## Density and lattice parameter a of crystals of the CsCl type

This table holds calculated values of density and lattice parameter a for 8 crystals of the CsCl type. The calculations used rSCAN and were run in GPAW 26.7.0. No calculation was needed for the mean atomic mass, which follows from the formula.

\begin{tabular}{lrrr}
\hline
crystal & mean atomic mass (u) & density (g/cm³) & a (Å) \\
\hline
AgAu & 152.4 & 14.34 & 3.2805 \\
HfRu & 139.8 & 13.78 & 3.2293 \\
CdPd & 109.4 & 10.71 & 3.2374 \\
CdAg & 110.1 & 9.80 & 3.3420 \\
CsBr & 106.4 & 4.39 & 4.3191 \\
RbBr & 82.7 & 3.93 & 4.1195 \\
RbCl & 60.5 & 3.35 & 3.9150 \\
KBr & 59.5 & 3.19 & 3.9561 \\
\hline
\end{tabular}

Crystals with a larger lattice parameter a mostly have a lower density. Compare CsBr and RbCl: the lattice parameter a is 4.3191 Å for CsBr and 3.9150 Å for RbCl, while the density is 4.39 g/cm³ and 3.35 g/cm³. Against the tendency, the density of CsBr is higher. Going down the group in the series KBr 3.9561 Å, RbBr 4.1195 Å, CsBr 4.3191 Å, the lattice parameter a increases at every step.